### Results for crystals of space group P-6m2: density of states near the Fermi level and formation energy

The density of states near the Fermi level and formation energy in this table rest on calculations with r2SCAN+rVV10 in VASP 6.6.1 and cover 18 crystals of space group P-6m2. The formula of each crystal fixes its mean atomic mass, so this column is not a calculated result.

```
crystal,DOS within 0.2 eV of the Fermi level (states/eV per atom),mean atomic mass (u),formation energy (eV/atom)
ZrHfN2,0.26,74.4,-2.04
ScV2BrN2,0.70,42.5,-1.14
Ti4ZnPbN2,0.56,61.5,-1.12
TaWS4,0.37,82.2,-1.10
NbWS4,0.42,67.5,-1.08
VWS4,0.12,60.5,-1.04
NbTeS,1.11,84.2,-0.83
TaTeS,1.01,113.5,-0.76
ZrMoTe2S2,0.59,84.4,-0.76
TiMoTe4,0.23,109.0,-0.50
ReSeS,0.96,99.1,-0.26
SnTeS,0.38,92.8,-0.06
HgSnTeSe,0.31,131.5,-0.06
ZnSi4PbN2,0.36,51.6,0.16
ZnSn4PbN2,0.29,96.9,0.31
ZnGe4PbN2,0.37,73.9,0.36
SiSn2C,0.36,69.4,1.40
Al2B2SbN3,0.42,29.9,2.09
```

Of all entries, NbTeS has the highest density of states near the Fermi level (1.11 states/eV per atom) and VWS4 the lowest density of states near the Fermi level (0.12 states/eV per atom). The formation energy and the density of states near the Fermi level show no clear relation in this table.

These calculations say nothing about whether every crystal listed here can be made, and some are known only on paper.